### Crystals that contain sulfur: band gaps

For 16 crystals that contain sulfur, band gaps were calculated with PW91 using ABINIT. The results are given below. Structures used here come from an earlier relaxation with PBE. Mean atomic mass is given for reference and is fixed by the formula of each crystal.

| crystal | structure | band gap (eV) | mean atomic mass (u) |
|---|---|---|---|
| MgS | rock salt | 2.78 | 28.18 |
| KNbSO2 | P4mm | 1.64 | 39.21 |
| TiS | zinc blende | 0.00 | 39.96 |
| TiS | WC type | 0.00 | 39.96 |
| TiS | R-3m | 0.00 | 39.96 |
| TiS | NiAs type | 0.00 | 39.96 |
| TiS | rock salt | 0.00 | 39.96 |
| Mg2Zn3S5 | R3m | 2.25 | 40.51 |
| KTaSO2 | P4mm | 2.27 | 56.82 |
| TaNbS5 | Imma | 0.00 | 62.02 |
| ZnCdHgS3 | P3m1 | 0.44 | 79.09 |
| AgHgAsS3 | Cc | 1.18 | 79.93 |
| InHgAsS3 | Cc | 0.86 | 81.09 |
| Cd3TeSeS | Imm2 | 0.40 | 95.98 |
| YbTlSeS | R3m | 0.00 | 122.12 |
| LuTlSeS | R3m | 1.06 | 122.60 |

Similar mean atomic mass does not imply similar band gap: TiS (R-3m) (39.96 u, 0.00 eV) and Mg2Zn3S5 (40.51 u, 2.25 eV) are an example. No clear relation between mean atomic mass and band gap is seen in this table. Mean band gap: 0.00 eV for the 5 crystals that contain titanium, 1.17 eV for the remaining ones.